Here we give the density, mean nearest-neighbour distance and formation energy for 11 crystals of space group Cmmm. These are calculated values, obtained with SevenNet-l3i5 in SevenNet. Mean atomic masses were not computed in this study but derived from the formulas.

| crystal | mean atomic mass (u) | density (g/cm³) | mean nearest-neighbour distance (Å) | formation energy (eV/atom) |
|---|---|---|---|---|
| Zr2SiGeO8 | 34 | 5.140 | 1.8902 | -2.5839 |
| TiTeO4 | 40 | 5.350 | 2.0214 | -1.8796 |
| Ba2SrTi3O9 | 43 | 5.600 | 2.1603 | -3.1000 |
| Hf2Ti2CN | 80 | 9.185 | 2.1629 | -0.9757 |
| Ta3NbC4 | 85 | 12.563 | 2.2369 | -0.6046 |
| Sr3Zr2HfO9 | 51 | 5.824 | 2.2426 | -3.2487 |
| Al6Ni5Cu | 43 | 5.900 | 2.4880 | -0.6061 |
| Al8CoCuRh2Ru4 | 59 | 7.351 | 2.5723 | -0.7720 |
| AgMo3 | 99 | 10.054 | 2.7136 | 0.2343 |
| TiMo | 72 | 7.418 | 2.7330 | -0.1587 |
| TiAl2 | 34 | 3.535 | 2.7376 | -0.4655 |

There is a general trend for the formation energy and the mean nearest-neighbour distance to rise together, although it does not hold for every crystal. The rule does not hold for every pair. Although TiTeO4 has the higher formation energy (-1.8796 eV/atom, compared with -3.2487 eV/atom for Sr3Zr2HfO9), its mean nearest-neighbour distance of 2.0214 Å is smaller than the 2.2426 Å of Sr3Zr2HfO9.